## Results for point defects in crystals that contain silicon: maximum gap near the Fermi level and distance to the site's neighbours

The table below contains 10 point defects in crystals that contain silicon, together with their maximum gap near the Fermi level and distance to the site's neighbours as calculated in VASP with LDA.

<table>
<tr><th>crystal</th><th>crystal structure</th><th>defect</th><th>max. gap near the Fermi level (eV)</th><th>mean distance to neighbours (Å)</th></tr>
<tr><td>SiGe</td><td>Pmma</td><td>Sb-doped, cell of 32 atoms</td><td>0.27</td><td>2.598</td></tr>
<tr><td>SiSeS</td><td>–</td><td>As-doped, sheet, cell of 36 atoms</td><td>0.24</td><td>2.424</td></tr>
<tr><td>Si</td><td>diamond</td><td>As-doped, cell of 32 atoms</td><td>0.35</td><td>2.410</td></tr>
<tr><td>Li2Si2O5</td><td>Ccc2</td><td>Cl-doped, cell of 36 atoms</td><td>4.32</td><td>2.224</td></tr>
<tr><td>Si2GeN4</td><td>R3m</td><td>Ce-doped, cell of 28 atoms</td><td>1.13</td><td>2.185</td></tr>
<tr><td>SiGeO4</td><td>I4_1md</td><td>Bi-doped, cell of 36 atoms</td><td>1.01</td><td>2.095</td></tr>
<tr><td>Si3N4</td><td>P31c</td><td>S-doped, cell of 28 atoms</td><td>2.96</td><td>2.084</td></tr>
<tr><td>Zn4Si3GeN8</td><td>P-4</td><td>Mg-doped, cell of 32 atoms</td><td>3.21</td><td>2.029</td></tr>
<tr><td>Si2GeSn3N8</td><td>Pm</td><td>Sb-doped, cell of 28 atoms</td><td>0.82</td><td>2.012</td></tr>
<tr><td>SiO2</td><td>rutile</td><td>B-doped, cell of 24 atoms</td><td>4.94</td><td>1.904</td></tr>
</table>

Among these crystals, the maximum gap near the Fermi level of B-doped SiO2 is the largest, at 4.94 eV. That of As-doped SiSeS is the smallest, at 0.24 eV. The table shows a tendency for the distance to the site's neighbours to be smaller in crystals whose maximum gap near the Fermi level is larger.

An exception is found in Cl-doped Li2Si2O5 and Sb-doped Si2GeSn3N8: although the maximum gap near the Fermi level of Cl-doped Li2Si2O5 is larger (4.32 eV against 0.82 eV), its distance to the site's neighbours is larger than that of Sb-doped Si2GeSn3N8 (2.224 Å against 2.012 Å). The 3 crystals that contain oxygen have a mean maximum gap near the Fermi level of 3.42 eV, while the others have a mean of 1.28 eV.